### Computed band gaps of crystals of space group P3m1 that contain selenium

The table lists band gaps for 8 crystals of space group P3m1 that contain selenium, calculated at the G0W0@LDA level with ABINIT 10.8.3. Before these calculations, all structures had been relaxed with PBEsol. Mean atomic masses are taken from the formulas, not from the calculations.

| crystal | band gap (eV) | mean atomic mass (u) |
|---|---|---|
| Mg3Te2Se | 3.0 | 68 |
| Zn2BeSeS2 | 2.9 | 47 |
| Zn3SeS2 | 2.4 | 57 |
| MgPbSeS | 1.7 | 86 |
| ZnCdSeS | 1.2 | 72 |
| Cd3SeS2 | 1.2 | 80 |
| Zn3Te2Se | 1.2 | 88 |
| MgHgSe2 | 0.6 | 96 |

Mg3Te2Se has the largest band gap in the table (3.0 eV), and MgHgSe2 has the smallest band gap (0.6 eV). The mean atomic mass tends to run against the band gap: a larger band gap usually comes with a lower mean atomic mass. Compare MgPbSeS with ZnCdSeS: the band gap is 1.7 eV against 1.2 eV, while the mean atomic mass is 86 u against 72 u, so the mean atomic mass of MgPbSeS is higher despite its larger band gap.